For 8 crystals that contain palladium, we collect here the longitudinal speed of sound, minimum optical phonon frequency and Debye temperature as obtained from SevenNet-l3i5 calculations carried out in SevenNet. The mean atomic mass is not a result of the calculations but follows directly from the chemical formula.

| crystal | mean atomic mass (u) | longitudinal speed of sound (km/s) | min. optical phonon at Γ (cm⁻¹) | elastic Debye temperature (K) |
|---|---|---|---|---|
| FePd3 (Cu3Au type) | 94 | 5.161 | 117 | 352 |
| Ni3Pd (Pmmn) | 71 | 5.206 | 92 | 343 |
| Ni3Pd3Sn2 (Pmm2) | 92 | 4.447 | 87 | 249 |
| MnCoCu3Pd3 (P-4m2) | 78 | 4.622 | 77 | 304 |
| Cu5PdSn2 (Pmm2) | 83 | 3.907 | 71 | 205 |
| Pd2Pt2SiGe (Pmmm) | 117 | 4.118 | 69 | 205 |
| Pd4SiGe (Pmc2_1) | 88 | 4.387 | 46 | 217 |
| CoPdPt2Si4 (Pm) | 83 | 4.658 | 32 | 272 |

For the 3 entries that contain silicon, the mean Debye temperature comes to 231 K. The other entries average 291 K. On the whole, the longitudinal speed of sound is higher where the Debye temperature is higher, although the trend is not strict. An example of an exception is provided by FePd3 and Ni3Pd. The Debye temperature is higher for FePd3 (352 K) than for Ni3Pd (343 K), but the longitudinal speed of sound is lower for FePd3, at 5.161 km/s against 5.206 km/s.